Calculations with LDA in the unnamed plane-wave code give the Young's modulus, transverse speed of sound and formation energy of the 13 crystals that contain germanium listed below. A calculated result does not mean that the crystal can be made. Some of these crystals are so far only on paper.

```
crystal	structure	Young's modulus (GPa)	transverse speed of sound (km/s)	formation energy (eV/atom)
WSiGe	Cmme	421	3.964	-0.217
ZrGe3O8	Cmmm	310	4.467	-2.367
Si7Ge3SnC5	Cm	199	4.257	0.380
CoNiPd2Ge4	Pm	169	2.627	-0.397
Si3Ge	P2/m	149	4.348	0.008
Si7Ge3	Cm	148	4.232	0.006
Li8GeO6	P6_3cm	142	4.530	-2.185
Si7Ge7SnC	R3m	135	3.543	0.148
GeSnPb2Se4	P4/mmm	89	2.185	-0.385
Mg2SiGeAs4	I-4	72	2.616	-0.276
GeSn3Se2S6	C2/m	71	2.423	-0.408
GeSn3	P2/m	64	2.087	0.045
Zn2Ge	antifluorite	42	1.489	0.102
```

The highest transverse speed of sound belongs to Li8GeO6 (4.530 km/s), the lowest transverse speed of sound to Zn2Ge (1.489 km/s). As a rule, though not without exceptions, a higher transverse speed of sound goes with a higher Young's modulus in this table. The tendency does not hold for Li8GeO6 and WSiGe. The transverse speed of sound of Li8GeO6 is higher (4.530 km/s against 3.964 km/s), but its Young's modulus is lower (142 GPa against 421 GPa). Nearly the same transverse speed of sound does not mean the same Young's modulus, as ZrGe3O8 (4.467 km/s, 310 GPa) and Li8GeO6 (4.530 km/s, 142 GPa) show. A mean transverse speed of sound of 3.827 km/s holds for the 6 crystals that contain silicon, against 2.830 km/s for the rest.